For 10 point defects in crystals that contain nitrogen, we compute the distance to the site's neighbours and density of states near the Fermi level with LDA, using VASP 6.6.1, and collect the results in the table below.

| crystal | crystal structure | defect | mean distance to neighbours (Å) | DOS within 0.4 eV of the Fermi level (states/eV per atom) |
|---|---|---|---|---|
| MoN | P6_3/mmc | Sb-doped, cell of 32 atoms | 2.360 | 0.41 |
| TiNbCN | P3m1 | Mo-doped, cell of 36 atoms | 2.132 | 0.35 |
| TiMo3N4 | P-3m1 | 25% S | 2.406 | 0.50 |
| ZrHf3N4 | Imm2 | 6.67% Bi | 2.431 | 0.24 |
| Sc2VN3 | P-3m1 | Hf-doped, cell of 24 atoms | 2.153 | 0.34 |
| HfNbN2 | P-3m1 | W-doped, cell of 32 atoms | 2.160 | 0.26 |
| Ti3NbN4 | R-3m | W-doped, cell of 32 atoms | 2.160 | 0.41 |
| ZrHfN2 | P-6m2 | F-doped, cell of 36 atoms | 2.350 | 0.27 |
| HfMoCN | P3m1 | 25% Sn | 2.333 | 0.40 |
| Nb2Cr2CN | P4mm | Co-doped, cell of 24 atoms | 1.880 | 0.57 |

The density of states near the Fermi level ranges from 0.24 states/eV per atom for ZrHf3N4 with 6.67% Bi up to 0.57 states/eV per atom for Co-doped Nb2Cr2CN. We find no clear connection between the distance to the site's neighbours and the density of states near the Fermi level of these crystals. If we split the table, the 4 crystals that contain hafnium reach a mean density of states near the Fermi level of 0.29 states/eV per atom, and the rest reach 0.43 states/eV per atom. Sb-doped MoN and F-doped ZrHfN2 have nearly the same distance to the site's neighbours (2.360 Å and 2.350 Å), but their densities of states near the Fermi level differ clearly (0.41 states/eV per atom and 0.27 states/eV per atom).